## Results for films that contain barium: work function and density of states near the Fermi level

Listed are 7 films that contain barium with their work function and density of states near the Fermi level, as calculated by LDA in SIESTA. Prior to these calculations, the structures had been relaxed with PBE.

| crystal | crystal structure | film | work function (eV) | DOS within 0.2 eV of the Fermi level (states/eV per atom) |
|---|---|---|---|---|
| Ba2Sb(100) | I4/mmm | 7.9 Å | 1.545 | 0.63 |
| BaCu(10-10) | P6_3/mmc | 11.7 Å | 1.826 | 0.65 |
| Ba2AlAs(010) | – | 8 Å, Al at the surface | 1.959 | 0.93 |
| Ba6AlGa2As3(010) | – | 8 Å, Ga at the surface | 2.016 | 0.89 |
| Ba6AlIn2As3(010) | – | 8 Å, In at the surface | 2.101 | 0.95 |
| Ba6AlSn2As3(010) | – | 8 Å, Sn at the surface | 2.410 | 0.77 |
| BaCo2As2(101) | I4/mmm | 3.8 Å | 4.279 | 1.02 |

The highest density of states near the Fermi level in the table is found for BaCo2As2(101) (1.02 states/eV per atom), the lowest for Ba2Sb(100) (0.63 states/eV per atom). The work function and the density of states near the Fermi level tend to rise together, with a larger work function usually accompanied by a higher density of states near the Fermi level. The tendency does not hold for Ba6AlSn2As3(010) compared with Ba2AlAs(010). With work function values of 2.410 eV and 1.959 eV, their densities of states near the Fermi level are 0.77 states/eV per atom and 0.93 states/eV per atom, so the density of states near the Fermi level of Ba6AlSn2As3(010) is lower.